This table covers 15 crystals of three elements and gives density and elastic constant C11 for each. The values come from SevenNet-l3i5 calculations run in SevenNet.

| crystal | structure | density (g/cm³) | C11 (GPa) |
|---|---|---|---|
| AlGa2P3 | I-4m2 | 3.5 | 139.9 |
| Sc5AlN6 | P31m | 3.6 | 197.8 |
| Ca3ZnO4 | Pm-3m | 3.9 | 210.9 |
| BaHgS2 | R-3m | 4.2 | 24.9 |
| VCoSi4 | R-3m | 4.5 | 169.9 |
| Zr3SiC4 | P-43m | 4.7 | 171.3 |
| Ti3AlN4 | Pm-3m | 5.0 | 492.3 |
| CdPbP2 | P-4m2 | 5.6 | 84.0 |
| AlTlSb2 | P-4m2 | 5.8 | 55.6 |
| InTlAs2 | P-4m2 | 6.3 | 64.7 |
| CdGeN2 | R3m | 6.3 | 176.4 |
| AlGa4N5 | R-3m | 6.6 | 418.4 |
| BaPt2Se3 | P4_12_12 | 7.6 | 53.7 |
| YPtSb | half-Heusler | 9.3 | 147.0 |
| TiWN | R3m | 11.4 | 343.5 |

The density ranges from 3.5 g/cm³ for AlGa2P3 to 11.4 g/cm³ for TiWN. The elastic constant C11 does not follow the density in any clear way.